### Volume per atom and band gap in crystals of space group P-3m1

The table lists the calculated volume per atom and band gap of 6 crystals of space group P-3m1, obtained with PBE in the unnamed code. Unlike the other quantities, the mean atomic mass is taken from the formula rather than calculated.

| crystal | mean atomic mass (u) | volume per atom (Å³) | band gap (eV) |
|---|---|---|---|
| Ga3Sb | 82.7 | 22.6 | 0.00 |
| Ge5Sn | 80.3 | 21.6 | 0.00 |
| Bi6Te | 197.4 | 35.1 | 0.00 |
| Sc5AlN6 | 28.0 | 11.0 | 0.14 |
| Sc2SnSe5 | 75.4 | 28.4 | 0.79 |
| AgCl | 71.7 | 22.1 | 0.86 |

Mean atomic mass and band gap tend to move in opposite directions, a higher mean atomic mass mostly going with a smaller band gap. The tendency does not hold for Sc2SnSe5 and Sc5AlN6: the mean atomic mass of Sc2SnSe5 is higher (75.4 u against 28.0 u), while its band gap is larger (0.79 eV against 0.14 eV).

Measured volumes are usually slightly smaller than those from PBE, so its densities are slightly too low.